Here we compare 12 crystals of space group P3m1. For each one the table gives the density, elastic constant C44 and static permittivity. The values come from PBE+D3(BJ) calculations in VASP.

| crystal | density (g/cm³) | C44 (GPa) | static relative permittivity |
|---|---|---|---|
| Be2PI | 3.7 | 9.9 | 9 |
| Mo2SeS3 | 5.7 | 21.6 | 14 |
| ZrPI | 5.2 | 14.7 | 20 |
| Be2AsI | 4.3 | 9.5 | 9 |
| SiSeS | 4.0 | 12.2 | 14 |
| W2SeS3 | 8.4 | 22.5 | 12 |
| Ca2BrCl3 | 2.6 | 5.6 | 5 |
| Mg2BrCl3 | 2.8 | 5.3 | 6 |
| Be3CS | 2.3 | 3.2 | 15 |
| YAlO3 | 4.5 | 51.8 | 13 |
| ZrAsBr | 5.4 | 11.3 | 23 |
| ScGaO3 | 4.6 | 38.1 | 13 |

As a rule, a higher elastic constant C44 comes with a higher density. The rule is a tendency, not a law. An exception is YAlO3 against Mo2SeS3. Its elastic constant C44 is higher (51.8 GPa against 21.6 GPa), yet its density is lower (4.5 g/cm³ against 5.7 g/cm³). The elastic constant C44 of YAlO3 is 51.8 GPa. This is the highest value here. The lowest value belongs to Be3CS, at 3.2 GPa.